The change in volume per atom and distance to the site's neighbours of 12 point defects in crystals that contain gallium are listed in the table below. All values were calculated at the PBE level with GPAW 26.7.0.

```
crystal	crystal structure	defect	change in volume (%)	mean distance to neighbours (Å)
GaBi	zinc blende	25% Se	-3.3	2.688
Ga3BiAs2	Cm	Ge-doped, cell of 24 atoms	1.0	2.669
Ga2Pt	I4/mmm	25% Zn, −0.8% biaxial strain in the (001) plane	-0.5	2.613
GaIn2As3	P3m1	16.7% Te	6.7	2.938
GaInAs2	P-4m2	12.5% Ge, +1.5% biaxial strain in the (001) plane	0.5	2.571
GaSb	zinc blende	Pb-doped, cell of 32 atoms	2.6	2.947
GaCuSe2	I-42d	Ni-doped, cell of 32 atoms	-0.3	2.370
AlGa5In2	Fmmm	5% Hg	1.2	3.100
AlGa2As3	Imm2	Ge-doped, cell of 30 atoms	0.3	2.469
GaInS3	R3c	Pb-doped, cell of 30 atoms	1.8	2.800
Ga	Cmce	Hg-doped, cell of 32 atoms	1.0	2.819
BaGaGeH	Cm	11.1% La, +4.5% biaxial strain in the (11-20) plane	-0.4	2.405
```

The change in volume per atom ranges from -3.3 % for GaBi with 25% Se to 6.7 % for GaIn2As3 with 16.7% Te. A tendency for the distance to the site's neighbours to be larger in crystals whose change in volume per atom is larger can be seen in the table. A deviation is observed for Ge-doped AlGa2As3 compared with GaBi with 25% Se. Its change in volume per atom is larger (0.3 % against -3.3 %), but its distance to the site's neighbours (2.469 Å) is smaller than that of GaBi with 25% Se (2.688 Å). The 4 crystals that contain indium have a mean change in volume per atom of 2.5 %, compared with 0.1 % for the others.